We calculated the mean nearest-neighbour distance and formation energy of 12 crystals of space group P-3m1 that contain antimony with SevenNet-l3i5, running the calculations in SevenNet. The table gathers the results. Note the difference in origin: the mean atomic mass follows from the formula, not from the calculations.

| crystal | mean atomic mass (u) | mean nearest-neighbour distance (Å) | formation energy (eV/atom) |
|---|---|---|---|
| Na3Ta2SbO9 | 46 | 2.149 | -2.28 |
| Na3TaSb2O9 | 42 | 2.142 | -1.89 |
| Cs3Sb2Br9 | 97 | 3.041 | -1.30 |
| SrMg2Sb2 | 76 | 2.998 | -0.74 |
| SrCd2Sb2 | 111 | 3.020 | -0.51 |
| TiCrSb2 | 86 | 2.736 | -0.24 |
| HfCrSb2 | 119 | 2.774 | -0.22 |
| Ag3Bi2SbS6 | 88 | 2.802 | -0.20 |
| MnNiSb2 | 89 | 2.658 | -0.15 |
| Cr3NiSb4 | 88 | 2.705 | -0.01 |
| AlIn2Sb3 | 104 | 2.939 | 0.00 |
| In2AuSb2 | 134 | 3.160 | 0.08 |

The largest mean nearest-neighbour distance belongs to In2AuSb2 (3.160 Å), the smallest to Na3TaSb2O9 (2.142 Å). As a rough rule, crystals with a larger mean nearest-neighbour distance also tend to have a higher mean atomic mass. Not every pair follows this rule. SrMg2Sb2 has a larger mean nearest-neighbour distance than MnNiSb2 (2.998 Å against 2.658 Å), yet its mean atomic mass is lower: 76 u against 89 u.